Young's modulus and transverse speed of sound for a set of crystals with the fcc structure

The table lists the Young's modulus and transverse speed of sound of 7 crystals with the fcc structure. All values were calculated with SCAN in VASP.

| crystal | Young's modulus (GPa) | transverse speed of sound (km/s) |
|---|---|---|
| Al | 59.6 | 2.8 |
| Cu | 167.9 | 2.6 |
| Ru | 517.1 | 4.0 |
| Ir | 664.6 | 3.4 |
| Ni | 317.1 | 3.6 |
| Zr | 89.6 | 2.3 |
| Fe | 526.1 | 4.7 |

Crystals with a higher Young's modulus mostly have a higher transverse speed of sound. The tendency does not hold for Ir and Ru. The Young's modulus of Ir is higher (664.6 GPa, against 517.1 GPa for Ru). Its transverse speed of sound is lower (3.4 km/s, against 4.0 km/s). The largest value of the transverse speed of sound is 4.7 km/s, for Fe. The smallest is 2.3 km/s, for Zr.